This entry covers 7 crystals of space group F-43m. Their maximum atomic spin moments were calculated with RPBE, using SIESTA. All calculations start from structures that had been relaxed with PBE. Unlike the other columns, the mean atomic mass follows directly from the formula.

```
crystal     max. spin moment of an atom (μB)  mean atomic mass (u)
RbLiTi4O8                              0.268                    29
CaTaFePbO6                             4.069                    58
CaFePbBiO6                             2.615                    61
NaLiTi4O8                              0.185                    25
CaNbFePbO6                             4.036                    49
LiTi4TlO8                              0.326                    38
CsTiTlAgF6                             0.803                    61
```

In this table, the mean atomic mass tends to be higher where the maximum atomic spin moment is larger. CaNbFePbO6 and CsTiTlAgF6 do not fit the tendency. The maximum atomic spin moment is 4.036 μB for CaNbFePbO6 and 0.803 μB for CsTiTlAgF6. The mean atomic mass is 49 u for CaNbFePbO6 and 61 u for CsTiTlAgF6, so the mean atomic mass of CaNbFePbO6 is lower. The mean maximum atomic spin moment is 3.573 μB for the 3 crystals that contain lead. It is 0.396 μB for the remaining ones.